# Mean nearest-neighbour distance and density of states near the Fermi level calculated for films that contain strontium

This table records the calculated mean nearest-neighbour distance and density of states near the Fermi level for 9 films that contain strontium. All calculations were done with PBE in GPAW 26.7.0.

| crystal | crystal structure | film | mean nearest-neighbour distance (Å) | DOS within 0.2 eV of the Fermi level (states/eV per atom) |
|---|---|---|---|---|
| Ba2SrHg3(110) | – | 8 Å, Ba at the surface | 3.4163 | 1.051 |
| NaSrGe4(11-20) | – | 8 Å, Na at the surface | 2.8259 | 0.215 |
| SrSc2HfGe2(100) | I4mm | 6.3 Å | 2.8770 | 1.186 |
| SrCo2As2(101) | I4/mmm | 11.3 Å | 2.4576 | 0.764 |
| Sr2LaTaAs4(100) | C2/m | 7.1 Å | 2.8005 | 0.560 |
| SrAl2Si2(11-20) | P-3m1 | 6.3 Å | 2.6235 | 0.242 |
| SrPd2As2(100) | P4/nmm | 6.7 Å | 2.6637 | 0.741 |
| SrLaGe4(11-20) | – | 8 Å, La at the surface | 2.7775 | 0.556 |
| SrRh2Ge2(101) | I4/mmm | 7.9 Å | 2.5697 | 0.689 |

The values did not reveal any clear link between the mean nearest-neighbour distance and the density of states near the Fermi level. In this set, the density of states near the Fermi level was highest for SrSc2HfGe2(100), with 1.186 states/eV per atom, and lowest for NaSrGe4(11-20), with 0.215 states/eV per atom.